# Point defects in crystals that contain selenium: maximum gap near the Fermi level, distance to the site's neighbours and change in volume per atom

The table covers 12 point defects in crystals that contain selenium. Each row gives the maximum gap near the Fermi level, distance to the site's neighbours and change in volume per atom as calculated with PBE+D3(BJ) in GPAW 26.7.0.

```json
[
  {"crystal": "Hf5Se2S8", "crystal structure": "P-3m1", "defect": "I-doped, cell of 45 atoms", "max. gap near the Fermi level (eV)": 0.237, "mean distance to neighbours (Å)": 2.9478, "change in volume (%)": 0.891},
  {"crystal": "Se", "crystal structure": "P3_121", "defect": "As-doped, +3% biaxial strain in the (0001) plane, cell of 27 atoms", "max. gap near the Fermi level (eV)": 0.277, "mean distance to neighbours (Å)": 2.4630, "change in volume (%)": -0.994},
  {"crystal": "GaInSe2", "crystal structure": "P-6m2", "defect": "Mg-doped, cell of 32 atoms", "max. gap near the Fermi level (eV)": 0.298, "mean distance to neighbours (Å)": 2.5656, "change in volume (%)": 0.292},
  {"crystal": "HfSnSe4", "crystal structure": "P-3m1", "defect": "S-doped, cell of 24 atoms", "max. gap near the Fermi level (eV)": 0.305, "mean distance to neighbours (Å)": 2.5549, "change in volume (%)": -0.573},
  {"crystal": "MoSeS", "crystal structure": "Cm", "defect": "12.5% Br", "max. gap near the Fermi level (eV)": 0.333, "mean distance to neighbours (Å)": 2.6415, "change in volume (%)": 1.146},
  {"crystal": "HfSeS", "crystal structure": "P2/m", "defect": "I-doped, cell of 24 atoms", "max. gap near the Fermi level (eV)": 0.482, "mean distance to neighbours (Å)": 2.9505, "change in volume (%)": 2.098},
  {"crystal": "Ga2TeSe", "crystal structure": "Cm", "defect": "Sb-doped, cell of 36 atoms", "max. gap near the Fermi level (eV)": 0.515, "mean distance to neighbours (Å)": 2.6286, "change in volume (%)": -1.008},
  {"crystal": "WMo3Se8", "crystal structure": "P-6m2", "defect": "Ta-doped, cell of 36 atoms", "max. gap near the Fermi level (eV)": 0.578, "mean distance to neighbours (Å)": 2.5618, "change in volume (%)": 0.333},
  {"crystal": "GaSe", "crystal structure": "R3m", "defect": "12.5% Br, −1.5% biaxial strain in the (0001) plane", "max. gap near the Fermi level (eV)": 0.655, "mean distance to neighbours (Å)": 2.7021, "change in volume (%)": 0.015},
  {"crystal": "GaInTeSe", "crystal structure": "R3m", "defect": "Br-doped, −2.4% biaxial strain in the (0001) plane, cell of 28 atoms", "max. gap near the Fermi level (eV)": 0.816, "mean distance to neighbours (Å)": 2.8248, "change in volume (%)": 0.016},
  {"crystal": "Sn2SeS3", "crystal structure": "P2/m", "defect": "Cl-doped, cell of 24 atoms", "max. gap near the Fermi level (eV)": 1.003, "mean distance to neighbours (Å)": 2.7587, "change in volume (%)": 0.436},
  {"crystal": "SiSe2", "crystal structure": "Ibam", "defect": "25% B", "max. gap near the Fermi level (eV)": 1.012, "mean distance to neighbours (Å)": 2.0783, "change in volume (%)": -7.181}
]
```

SiSe2 with 25% B has the largest maximum gap near the Fermi level in the table at 1.012 eV, and I-doped Hf5Se2S8 the smallest maximum gap near the Fermi level at 0.237 eV. The change in volume per atom does not follow the maximum gap near the Fermi level in any clear way across these crystals.